Minimum direct gap and ionisation energy of films that contain lead

We start from a table of 9 films that contain lead. The columns give the minimum direct gap and ionisation energy, which were obtained from HSE03 calculations run in VASP. A relaxation with PBE provided the crystal structures for these calculations.

| crystal | crystal structure | film | minimum direct gap (eV) | ionisation energy (eV) |
|---|---|---|---|---|
| Pb5TeS4(11-20) | R-3m | 4.3 Å | 2.08 | 5.14 |
| SnPbSe2(11-20) | R-3m | 4.3 Å | 1.79 | 5.00 |
| Pb2SeS(11-20) | R-3m | 8.6 Å | 1.77 | 5.08 |
| Pb3TeSe2(100) | Immm | 6.4 Å | 1.57 | 4.78 |
| SnPbSeS(11-20) | R3m | 6.4 Å | 1.11 | 4.57 |
| SnPb2TeS2(11-20) | P3m1 | 6.5 Å | 0.93 | 4.57 |
| Pb3Te2S(10-10) | P-3m1 | 15.6 Å | 0.86 | 4.85 |
| GePbSe2(110) | P4/mmm | 9.0 Å | 0.86 | 4.73 |
| Mg4SnPb(110) | – | 10 Å, Sn at the surface | 0.25 | 3.70 |

Comparing the columns, crystals with a higher ionisation energy mostly have a larger minimum direct gap as well. An exception appears with Pb3Te2S(10-10) and SnPbSeS(11-20). Although Pb3Te2S(10-10) has the higher ionisation energy (4.85 eV against 4.57 eV), its minimum direct gap of 0.86 eV is smaller than the 1.11 eV of SnPbSeS(11-20). The largest minimum direct gap in the table belongs to Pb5TeS4(11-20) (2.08 eV). The smallest belongs to Mg4SnPb(110) (0.25 eV).